# The effective electron mass and minimum direct gap of crystals that contain strontium

This table gives the effective electron mass and minimum direct gap of 11 crystals that contain strontium. The figures were calculated, using PBE+U within SIESTA. Before these calculations, the structures were relaxed using PBEsol, which is not the method used for the values here.

| crystal | structure | electron mass (mₑ) | minimum direct gap (eV) |
|---|---|---|---|
| BaSrZr2O6 | I-42m | 0.70 | 3.53 |
| Sr2HfSnO6 | P4/m | 0.46 | 3.92 |
| BaSrTi2O6 | Amm2 | 0.72 | 2.74 |
| BaSrTi2O6 | R3m | 0.88 | 2.51 |
| Sr2HfTiO6 | P4/m | 0.65 | 3.08 |
| Sr2HfTiO6 | I4/m | 0.78 | 3.06 |
| Sr2ZrHfO6 | P4/m | 0.51 | 3.60 |
| BaSrHf2O6 | I-42m | 0.63 | 3.93 |
| BaSrPb2O6 | Imm2 | 0.45 | 0.44 |
| Sr2TiGeO6 | Fm-3m | 0.49 | 3.03 |
| BaSrZr2O6 | Imm2 | 0.65 | 3.58 |

The minimum direct gap ranges from 0.44 eV for BaSrPb2O6 up to 3.93 eV for BaSrHf2O6. The effective electron mass and the minimum direct gap show no obvious connection across these crystals. The mean minimum direct gap is 3.52 eV among the 5 crystals that contain hafnium and 2.64 eV among those that do not.